The band gap, density and mean nearest-neighbour distance of 13 crystals of space group Cm were calculated with r2SCAN in the unnamed plane-wave code and are gathered in the table that follows. Mean atomic masses are listed for reference. They follow from the formulas rather than from the calculations.

| crystal | mean atomic mass (u) | band gap (eV) | density (g/cm³) | mean nearest-neighbour distance (Å) |
|---|---|---|---|---|
| Si8GeSnC2 | 37 | 0.00 | 3.469 | 2.13 |
| Si6GeSn2C3 | 43 | 0.00 | 4.127 | 2.07 |
| CaInAgSe3 | 83 | 0.76 | 4.544 | 2.63 |
| Al2GaBSb2As2 | 66 | 0.46 | 4.734 | 2.34 |
| SiGe4Sn3 | 84 | 0.00 | 5.219 | 2.52 |
| Co3NiRuSi10 | 41 | 0.00 | 5.243 | 2.30 |
| Al2InB3Sb6 | 78 | 0.00 | 5.255 | 2.41 |
| YAlGa4N6 | 40 | 2.60 | 5.454 | 1.94 |
| Ge2SnTe2S | 92 | 0.63 | 5.518 | 2.68 |
| Cd6Te3Se2S | 104 | 0.95 | 5.521 | 2.67 |
| GaB5Sb2As4 | 56 | 0.50 | 5.584 | 2.14 |
| ZnCdHg4S6 | 98 | 0.42 | 6.570 | 2.46 |
| Zr4Hf2C3N3 | 67 | 0.00 | 8.932 | 2.29 |

As a rule, though with exceptions, a crystal whose mean atomic mass is higher also has a larger mean nearest-neighbour distance. Among the crystals that break the pattern are GaB5Sb2As4 and Co3NiRuSi10, where a higher mean atomic mass for GaB5Sb2As4 (56 u against 41 u) goes with a smaller mean nearest-neighbour distance (2.14 Å against 2.30 Å). No crystal here exceeds Ge2SnTe2S in mean nearest-neighbour distance, and none falls below YAlGa4N6, whose value of 1.94 Å compares with 2.68 Å for Ge2SnTe2S.